This update covers 11 films that contain carbon, with the work function and density of states near the Fermi level of each calculated with AM05 in SIESTA 5.4.2. Before these calculations, we relaxed all structures with PBE.

```
crystal          crystal structure   film  work function (eV)  DOS within 0.2 eV of the Fermi level (states/eV per atom)
Ba2ScAsC(11-20)              P-6m2  6.3 Å               1.844                                                      0.710
NbVCN(11-20)                  P3m1  8.7 Å               3.396                                                      0.695
Co2SeC(100)                 Pmn2_1  7.0 Å               5.128                                                      0.606
ZrTa2C3(001)                  Immm  4.8 Å               4.068                                                      0.601
Ta2Nb4C3(110)                 C2/m  9.2 Å               2.813                                                      0.572
Nb4CS2N(11-20)               P-3m1  8.3 Å               3.778                                                      0.554
Hf2TaNbC4(010)                C2/m  4.8 Å               3.541                                                      0.552
Ti2SiC(100)                 P2_1/m  4.7 Å               4.193                                                      0.527
CrTeC(100)                  Pmn2_1  5.1 Å               4.280                                                      0.388
NbSiC2(11-20)                  R3m  4.8 Å               4.105                                                      0.278
Zr2CN(110)                  P4/mmm  9.3 Å               2.797                                                      0.204
```

We see no clear relation between the work function and the density of states near the Fermi level in this table. The work function barely separates Ta2Nb4C3(110) from Zr2CN(110), at 2.813 eV and 2.797 eV, while the density of states near the Fermi level does, at 0.572 states/eV per atom and 0.204 states/eV per atom.